We calculated the lattice parameters a of 9 crystals of space group Immm that contain platinum with PBE, using CP2K 2026.2, and list them in the following table. Unlike the calculated columns, the mean atomic mass comes from the formula.

<table>
<tr><th>crystal</th><th>a (Å)</th><th>mean atomic mass (u)</th></tr>
<tr><td>Pt2Mo</td><td>2.7812</td><td>162</td></tr>
<tr><td>Co2PtGe6</td><td>4.1007</td><td>83</td></tr>
<tr><td>Co2PtSi6</td><td>3.8542</td><td>53</td></tr>
<tr><td>Pd2Pt4Si2Ge</td><td>3.9670</td><td>125</td></tr>
<tr><td>Rb2PtS2</td><td>3.6990</td><td>86</td></tr>
<tr><td>VPt2</td><td>2.7454</td><td>147</td></tr>
<tr><td>CoPt2Si6</td><td>3.9577</td><td>69</td></tr>
<tr><td>NbPt2</td><td>2.8294</td><td>161</td></tr>
<tr><td>Al6Co2Pt</td><td>4.0589</td><td>53</td></tr>
</table>

Of all entries, Co2PtGe6 has the largest lattice parameter a, at 4.1007 Å, and VPt2 the smallest lattice parameter a, at 2.7454 Å. In most cases, the larger the lattice parameter a, the lower the mean atomic mass. Compared with Co2PtSi6, Co2PtGe6 has a larger lattice parameter a (4.1007 Å versus 3.8542 Å) and yet a higher mean atomic mass (83 u versus 53 u). For Pd2Pt4Si2Ge and CoPt2Si6, the lattice parameter a is almost the same, 3.9670 Å and 3.9577 Å, whereas the mean atomic mass is clearly different, 125 u and 69 u.